# Calculated minimum direct gap, surface energy and electron affinity for films with (001) faces

Below are the minimum direct gap, surface energy and electron affinity of 13 films with (001) faces. All values were calculated with PBE using VASP.

```
crystal,crystal structure,film,minimum direct gap (eV),surface energy (J/m²),electron affinity (eV)
SnO2(001),Pa-3,7.8 Å,0.69,1.40,6.55
GeO2(001),Pa-3,4.8 Å,1.17,0.97,6.33
ZnBi2O6(001),P4_2/mnm,5.0 Å,0.73,1.44,6.24
Al2Ga2SiO8(001),C2/m,7.5 Å,1.53,1.33,5.10
SiO2(001),P4_32_12,5.3 Å,3.36,1.91,4.59
MgGeO3(001),C2/m,11.9 Å,2.63,0.86,4.58
TeO2(001),P2_12_12_1,8.8 Å,2.99,0.43,4.06
SrCuO2(001),Cmcm,8.0 Å,0.55,0.69,3.38
ZrHfO4(001),P2_1/c,5.4 Å,3.49,1.19,3.19
LaNbO4(001),I4_1/a,14.7 Å,4.02,0.62,2.99
SnF2(001),P4_12_12,15.0 Å,3.41,0.24,2.75
NaBr(001),rock salt,12.1 Å,4.19,0.12,2.24
BaS(001),rock salt,12.9 Å,2.17,0.31,2.06
```

With 1.91 J/m², SiO2(001) has the highest surface energy listed, while NaBr(001) has the lowest at 0.12 J/m². The table shows a tendency for a higher surface energy to go along with a larger electron affinity. One exception is SiO2(001): its surface energy is higher than that of GeO2(001) (1.91 J/m² against 0.97 J/m²), yet its electron affinity is smaller (4.59 eV against 6.33 eV). Another such case involves ZrHfO4(001) and MgGeO3(001). Although the surface energy of ZrHfO4(001) (1.19 J/m²) is higher than that of MgGeO3(001) (0.86 J/m²), the electron affinity of ZrHfO4(001) is smaller, at 3.19 eV compared with 4.58 eV. Surface energy averages 1.08 J/m² among the 10 crystals that contain oxygen and 0.22 J/m² among the others.